## Shear modulus, band gap and formation energy, computed for crystals that contain selenium

Values of shear modulus, band gap and formation energy for 18 crystals that contain selenium are given below. They were computed with the unnamed code using LDA.

```
crystal       structure  shear modulus (GPa)  band gap (eV)  formation energy (eV/atom)
GeSe          rock salt                52.37            0.0                       -0.24
ZnCd3Te3Se          R3m                17.58            0.6                       -0.40
GeSn3Se2S6         C2/m                28.41            0.2                       -0.41
Zn2Cd4Te4SeS         C2                18.27            0.5                       -0.44
FeRuSe4            P2/m                98.04            0.3                       -0.49
ZnCd3TeSe3          R3m                18.49            0.5                       -0.50
Zn2HgSeS2            Cm                27.42            0.7                       -0.62
Zn5CdSe6           P3m1                26.85            0.8                       -0.63
Zn4TeSe2S         I-42m                31.14            1.3                       -0.64
MgZn3Cd2Se6        P31m                21.07            1.0                       -0.69
MgZn4CdSe6         P3m1                22.73            1.1                       -0.72
Mg2Zn3CdSe6        P31m                20.74            1.3                       -0.81
Li3PSe2S2          Fmm2                10.96            2.2                       -0.90
Mg3Zn2CdSe6        P3m1                18.00            1.2                       -0.91
Mg4ZnCdSe6         P3m1                16.45            1.4                       -1.02
Mg5CdSe6           P3m1                15.17            1.7                       -1.12
Ba4Se3S5             P1                12.88            0.9                       -1.53
Ba4SeS7              P1                13.36            1.2                       -1.58
```

In most cases, the higher the shear modulus, the higher the formation energy. The tendency does not hold for Zn4TeSe2S compared with ZnCd3Te3Se. Although Zn4TeSe2S has the higher shear modulus (31.14 GPa, against 17.58 GPa for ZnCd3Te3Se), its formation energy of -0.64 eV/atom is lower than the -0.40 eV/atom of ZnCd3Te3Se. The largest value of shear modulus belongs to FeRuSe4 (98.04 GPa), the smallest to Li3PSe2S2 (10.96 GPa).

Band gaps from LDA generally underestimate measured values.